Each row of the table is one of 12 point defects in crystals that contain oxygen, and the columns give the gap between filled and empty levels and outward shift of the neighbours. These values were obtained by calculation with PBEsol in VASP.

| crystal | crystal structure | defect | gap between filled and empty levels (eV) | mean outward shift of neighbours (Å) |
|---|---|---|---|---|
| SiO2 | P3_121 | O vacancy, cell of 26 atoms | 5.4 | -0.323 |
| MgSO4 | Cmcm | S vacancy, cell of 35 atoms | 3.8 | -0.419 |
| Si3SnO8 | Immm | O vacancy (site 2 of 3), cell of 35 atoms | 3.0 | -0.182 |
| B3BiO6 | C2 | O vacancy (site 3 of 3), cell of 29 atoms | 2.8 | -0.313 |
| Hf3TiO8 | I-42m | Ti-on-Hf antisite (8-fold site), cell of 24 atoms | 2.4 | -0.050 |
| MgAlGaO4 | Imma | O vacancy (next to 2 Al, 1 Ga and 1 Mg), cell of 27 atoms | 2.3 | -0.053 |
| MgZn2O3 | P3m1 | Mg-on-Zn antisite (site 3 of 4), cell of 36 atoms | 1.4 | -0.007 |
| HfO2 | P4_2/nmc | O vacancy, cell of 23 atoms | 1.3 | -0.066 |
| La3YO6 | P3m1 | O vacancy (site 6 of 6), cell of 29 atoms | 0.5 | 0.023 |
| ZrHfO4 | P-4m2 | Zr vacancy, cell of 47 atoms | 0.1 | 0.081 |
| NaLiNb2O6 | R3 | Nb-on-Na antisite, cell of 40 atoms | 0.0 | -0.198 |
| Mg5ZnO6 | P31m | Mg vacancy (site 2 of 2), cell of 35 atoms | 0.0 | 0.263 |

Sort the rows by outward shift of the neighbours and the gap between filled and empty levels mostly drops as you go, so a larger outward shift of the neighbours usually means a smaller gap between filled and empty levels. The Mg-on-Zn antisite in MgZn2O3 and the Nb-on-Na antisite in NaLiNb2O6 run against this tendency. The Mg-on-Zn antisite in MgZn2O3 has the larger outward shift of the neighbours of the two (-0.007 Å and -0.198 Å), while its gap between filled and empty levels is larger (1.4 eV and 0.0 eV).